**Table: Poisson's ratio and maximum zone-centre phonon frequency without LO shift for crystals with the antifluorite structure**

Below are 13 crystals with the antifluorite structure with their Poisson's ratio and maximum zone-centre phonon frequency without LO shift, as calculated in GPAW with PBE. Unlike the other columns, the mean atomic mass needs no calculation beyond the formula.

| crystal | Poisson's ratio | mean atomic mass (u) | max. phonon at Γ, no LO shift (cm⁻¹) |
|---|---|---|---|
| Ti2Co | 0.447 | 51.6 | 265.48 |
| Al2Cu | 0.262 | 39.2 | 273.15 |
| Hg2Sn | 0.477 | 173.3 | 73.69 |
| Al2Au | 0.338 | 83.6 | 252.27 |
| Al2Pt | 0.366 | 83.0 | 288.20 |
| Ga2Pt | 0.407 | 111.5 | 163.54 |
| Mg2Ge | 0.175 | 40.4 | 248.18 |
| Mg2Si | 0.172 | 25.6 | 274.46 |
| Al2Pd | 0.363 | 53.5 | 269.75 |
| In2Pt | 0.363 | 141.6 | 128.28 |
| Co2P | 0.286 | 49.6 | 401.10 |
| Zn2Pt | 0.449 | 108.6 | 157.77 |
| Mg2Pt | 0.336 | 81.2 | 268.36 |

Hg2Sn comes out with the highest Poisson's ratio, at 0.477, while Mg2Si has the lowest Poisson's ratio, at 0.172. On the whole, the mean atomic mass and the Poisson's ratio go up together: a higher mean atomic mass tends to come with a higher Poisson's ratio. Al2Au and Ti2Co go the other way. Although the mean atomic mass of Al2Au (83.6 u) is higher than that of Ti2Co (51.6 u), the Poisson's ratio of Al2Au (0.338) is lower than that of Ti2Co (0.447). The same happens with In2Pt and Zn2Pt. Of the two, In2Pt has the higher mean atomic mass (141.6 u vs. 108.6 u), while its Poisson's ratio (0.363) is lower than that of Zn2Pt (0.449). In the series Al2Pt 0.366, Ga2Pt 0.407, In2Pt 0.363, only one element changes, moving down a group, but the Poisson's ratio neither rises nor falls all the way. Looking at the 3 crystals that contain magnesium, their Poisson's ratio averages 0.228. The other crystals average 0.376.